# Calculated volume per atom, band gap and density of crystals that contain chlorine

For 11 crystals that contain chlorine we have calculated the volume per atom, band gap and density with PW91, using VASP 6.6.1, and the results are collected in the following table. The mean atomic mass needs no calculation of this kind, since the formula determines it.

| crystal | structure | volume per atom (Å³) | band gap (eV) | density (g/cm³) | mean atomic mass (u) |
|---|---|---|---|---|---|
| SrCl2 | fluorite | 29.0 | 5.26 | 3.022 | 52.84 |
| Cs4PbCl6 | R-3c | 39.8 | 4.26 | 3.605 | 86.50 |
| CuCl | zinc blende | 19.9 | 0.55 | 4.129 | 49.50 |
| CuCl | wurtzite | 19.9 | 0.59 | 4.128 | 49.50 |
| CaCl2 | fluorite | 25.5 | 4.88 | 2.412 | 36.99 |
| K2YAuCl6 | Fm-3m | 30.6 | 2.06 | 3.125 | 57.68 |
| Li5BrCl4 | I4/mmm | 17.8 | 5.65 | 2.387 | 25.64 |
| CsCdCl3 | cubic perovskite | 30.1 | 1.70 | 3.877 | 70.33 |
| Cs2PbCl6 | Fm-3m | 35.1 | 1.42 | 3.600 | 76.19 |
| YAg2AuCl6 | Fm-3m | 29.2 | 0.00 | 4.067 | 71.43 |
| KCdCl3 | cubic perovskite | 29.0 | 1.78 | 2.951 | 51.57 |

A higher density mostly goes together with a smaller band gap in this table, although some crystals depart from this. Exceptions exist, and Cs4PbCl6 and KCdCl3 provide one. Although Cs4PbCl6 has the higher density of the two, 3.605 g/cm³ against 2.951 g/cm³, its band gap of 4.26 eV is larger than that of KCdCl3, 1.78 eV. For Cs4PbCl6 the density is 3.605 g/cm³, for Cs2PbCl6 it is 3.600 g/cm³, hardly different. The band gap of the two, 4.26 eV and 1.42 eV, differs clearly. The highest density in the table belongs to CuCl (zinc blende) (4.129 g/cm³), the lowest to Li5BrCl4 (2.387 g/cm³).